For 13 crystals that contain sulfur I calculated the minimum direct gaps with LDA, using FLEUR. The results are in the table. The geometries come from an earlier relaxation with r2SCAN+rVV10. Mean atomic mass is taken from the formula and is not an output of the runs.

| crystal | structure | mean atomic mass (u) | minimum direct gap (eV) |
|---|---|---|---|
| Pb4Se3S | P4/mmm | 137.2 | 0.181 |
| Pb4Se3S | Pmm2 | 137.2 | 0.208 |
| PbS | rock salt | 119.6 | 0.246 |
| Sn4Te2SeS | Pm | 105.1 | 0.305 |
| SnPbSeS | P-6m2 | 109.2 | 0.546 |
| Pb4Te2SeS | Pm | 149.4 | 0.549 |
| Ge4Te2SeS | Pm | 82.1 | 0.630 |
| Ge2SeS | Amm2 | 64.1 | 0.710 |
| Ge2SeS | Pmn2_1 | 64.1 | 1.003 |
| GeS | Pnma | 52.3 | 1.006 |
| ZrS2 | P6_3mc | 51.8 | 1.425 |
| MgPbS2 | P3m1 | 73.9 | 1.495 |
| MoS2 | P6_3/mmc | 53.4 | 1.627 |

- On the whole, the minimum direct gap is smaller where the mean atomic mass is higher.
- An exception is Pb4Te2SeS: its mean atomic mass is higher than that of PbS (149.4 u against 119.6 u), yet its minimum direct gap is larger (0.549 eV against 0.246 eV).
- Down one group, with everything else fixed, the minimum direct gap goes up at some steps and down at others: Ge4Te2SeS 0.630 eV, Sn4Te2SeS 0.305 eV, Pb4Te2SeS 0.549 eV.